Table of densities for crystals of space group P-4m2

Calculations with LDA in VASP gave densities for 9 crystals of space group P-4m2. The table collects the results. The column of mean atomic mass needs no calculation. The formula fixes it.

```
crystal     density (g/cm³)  mean atomic mass (u)
W7Mo                   18.4                 172.9
WMo3N2                 11.9                  83.3
CdPbBi2                10.8                 184.4
La2Pt2BiSb             10.7                 166.5
Zr3WO8                  7.8                  48.8
ZnSnO2                  6.3                  54.0
Ga3InAs4                5.5                  78.0
AlAgSe2                 5.2                  73.2
RbGaCuP2                4.0                  56.1
```

A higher mean atomic mass mostly goes with a higher density. This is a tendency, not a strict rule. Compare AlAgSe2 with Zr3WO8. The mean atomic mass of AlAgSe2 is higher: 73.2 u against 48.8 u. The density of AlAgSe2 is lower: 5.2 g/cm³ against 7.8 g/cm³.

AlAgSe2 has heavier atoms than Zr3WO8. Its density is nevertheless lower. The extra room per atom accounts for this, with 23.44 Å³ for AlAgSe2 and 10.39 Å³ for Zr3WO8. Mass per atom divided by volume per atom gives the density. Averaged over the 3 crystals that contain tungsten, the density is 12.7 g/cm³. Averaged over the others, it is 7.1 g/cm³. The density is highest for W7Mo (18.4 g/cm³). It is lowest for RbGaCuP2 (4.0 g/cm³).